**Density, band gap and mean nearest-neighbour distance of crystals that contain zinc**

This memo covers 9 crystals that contain zinc. Their density, band gap and mean nearest-neighbour distance come from PBEsol+D3 calculations run in SIESTA and are given in the table that follows.

| crystal | structure | density (g/cm³) | band gap (eV) | mean nearest-neighbour distance (Å) |
|---|---|---|---|---|
| Mg5ZnO6 | Cmmm | 4.19 | 2.9 | 2.10 |
| MgZnBr4 | P2/m | 4.59 | 3.6 | 2.62 |
| ZnS | zinc blende | 4.23 | 2.4 | 2.32 |
| ZnCdSi2As4 | I-4 | 4.95 | 1.0 | 2.40 |
| Zn4SO3 | P-43m | 5.35 | 0.5 | 2.03 |
| Mg3Zn3SeO5 | R32 | 4.58 | 0.9 | 2.01 |
| MgZn3O4 | P3m1 | 5.05 | 1.3 | 1.96 |
| MgZn2O3 | Imm2 | 4.78 | 1.6 | 1.97 |
| Zn2CdO3 | Cmc2_1 | 6.22 | 0.4 | 2.00 |

Of the crystals listed, Zn2CdO3 has the highest density (6.22 g/cm³) and Mg5ZnO6 has the lowest density (4.19 g/cm³). Sorting by band gap and by density gives broadly opposite orders, since crystals with a larger band gap tend to have a lower density. MgZnBr4 and ZnS go against this tendency. The band gap of MgZnBr4 (3.6 eV) is larger than that of ZnS (2.4 eV), yet its density (4.59 g/cm³) is higher than the density of ZnS (4.23 g/cm³). MgZn3O4 and Mg3Zn3SeO5 are a further exception. The band gap is larger for MgZn3O4 (1.3 eV) than for Mg3Zn3SeO5 (0.9 eV), but the density does not follow, since 5.05 g/cm³ for MgZn3O4 is higher than 4.58 g/cm³ for Mg3Zn3SeO5. For the 5 crystals that contain magnesium, the mean density comes to 4.64 g/cm³. For all others it comes to 5.19 g/cm³.

As a rule, PBEsol+D3 underestimates band gaps compared with measurement.